The table lists mean nearest-neighbour distance and density of states near the Fermi level for 10 crystals that contain silicon. All values were calculated with PBEsol in VASP 6.6.1.

| crystal | structure | mean nearest-neighbour distance (Å) | DOS within 0.2 eV of the Fermi level (states/eV per atom) |
|---|---|---|---|
| VCo3Si4 | R3 | 2.2940 | 0.9 |
| PtIr3Ru2Si3 | Amm2 | 2.3599 | 0.8 |
| Zr2Ni2Si3Ge | Pm | 2.4438 | 0.6 |
| CdCoIrSi | P4mm | 2.4891 | 0.5 |
| Zn2CuAuSi2 | F222 | 2.4898 | 0.3 |
| Al2Co4Si3Ge | Cm | 2.2936 | 0.3 |
| NiPdSi2 | Pmm2 | 2.3430 | 0.3 |
| Si3C | R3m | 2.0123 | 0.2 |
| CaZn2Si2 | P4/nmm | 2.5720 | 0.2 |
| Si4C | C2/m | 2.0630 | 0.1 |

- CaZn2Si2 has the largest mean nearest-neighbour distance, at 2.5720 Å. Si3C has the smallest, at 2.0123 Å.
- In this table, mean nearest-neighbour distance and density of states near the Fermi level show no clear relation.
- Compare VCo3Si4 and Al2Co4Si3Ge. The mean nearest-neighbour distance is almost equal (2.2940 Å, 2.2936 Å). The density of states near the Fermi level is not (0.9 states/eV per atom, 0.3 states/eV per atom).

These results say nothing about whether each crystal can be made. Some of them exist only on paper.